The table lists the calculated bulk modulus, shear modulus, Debye temperature and mean nearest-neighbour distance of 12 crystals that contain arsenic. All values were obtained with PBEsol in VASP.

```
crystal        structure  bulk modulus (GPa)  shear modulus (GPa)  elastic Debye temperature (K)  mean nearest-neighbour distance (Å)
TiCoAs      half-Heusler               180.9                   97                          506.8                               2.3979
FeAsI             Pmn2_1                97.3                   68                          371.1                               2.4062
BaFe2As2          I4/mmm                85.8                   47                          322.1                               2.5056
AlGa4As4P          I-4m2                73.0                   44                          357.7                               2.4281
Ga2AgAsSe2         I-4m2                62.4                   24                          239.0                               2.4712
SrCa2AsN          P4/mmm                60.5                   50                          421.6                               2.5940
Mg3AsP              P3m1                60.3                   27                          368.3                               2.6216
Cd2AsP3               C2                51.1                   26                          271.9                               2.3506
Mg6SbAs2P           Fmm2                46.2                   26                          331.3                               2.6337
Ag6AsPSe8             Pm                44.9                   11                          155.4                               2.4100
NaSrAs      half-Heusler                31.6                   18                          241.6                               3.0940
K4Mg4Sb3As          I4mm                24.7                   16                          237.9                               3.0484
```

Of the crystals listed, TiCoAs has the highest bulk modulus (180.9 GPa) and K4Mg4Sb3As the lowest bulk modulus (24.7 GPa). Where the shear modulus is higher, the bulk modulus is mostly higher too. Counter to this tendency, the bulk modulus of SrCa2AsN (60.5 GPa) is lower than that of AlGa4As4P (73.0 GPa), even though the shear modulus of SrCa2AsN is higher (50 GPa vs 44 GPa).

No conclusion about the synthesis of all of these crystals can be drawn from calculations of this type, and some of them have been described only on paper.